Calculated Fermi velocity and volume per atom of elemental crystals

Below are the Fermi velocity and volume per atom of 11 elemental crystals. All values come from TM calculations run in VASP 6.6.1.

| crystal | structure | mean Fermi velocity (×10⁵ m/s) | volume per atom (Å³) |
|---|---|---|---|
| Sn | I4_1/amd | 13.1 | 26.123 |
| Nb | bcc | 5.6 | 17.787 |
| Ti | hcp | 2.9 | 17.140 |
| Ti | Fddd | 2.3 | 17.107 |
| W | bcc | 8.0 | 15.879 |
| Al | fcc | 14.6 | 15.748 |
| Ir | fcc | 8.0 | 14.084 |
| Rh | fcc | 6.1 | 13.726 |
| V | Fddd | 3.7 | 13.479 |
| Cu | bcc | 10.7 | 11.363 |
| Cu | R-3m | 10.1 | 11.297 |

Sn has the largest volume per atom, 26.123 Å³, while Cu (R-3m) has the smallest, 11.297 Å³. The Fermi velocity and the volume per atom show no clear relation in this table.